Below are 6 films with (010) faces with their band gap, ionisation energy and electron affinity. The values come from HSE06@PBE calculations in GPAW. Structural relaxation had been carried out beforehand with PBE.

| crystal | crystal structure | film | band gap (eV) | ionisation energy (eV) | electron affinity (eV) |
|---|---|---|---|---|---|
| Na3Ag2F5(010) | Immm | 9.7 Å | 3.34 | 6.6 | 3.267 |
| Ga3In2P5(010) | Cm | 4.0 Å | 2.57 | 5.9 | 3.376 |
| NaNO2(010) | Imm2 | 13.7 Å | 3.87 | 7.5 | 3.672 |
| SnS(010) | Pnma | 8.1 Å | 1.63 | 5.5 | 3.857 |
| AlGaInAs3(010) | – | 10 Å, As at the surface | 1.43 | 5.3 | 3.900 |
| AlGa2As3(010) | Imm2 | 6.1 Å | 0.97 | 5.6 | 4.655 |

At 4.655 eV, the electron affinity of AlGa2As3(010) is the largest in the table. That of Na3Ag2F5(010), 3.267 eV, is the smallest. On the whole, the electron affinity is smaller where the band gap is larger. The tendency does not hold for NaNO2(010) and Na3Ag2F5(010). Although NaNO2(010) has the larger band gap of the two (3.87 eV, 3.34 eV), its electron affinity of 3.672 eV is larger than the 3.267 eV of Na3Ag2F5(010).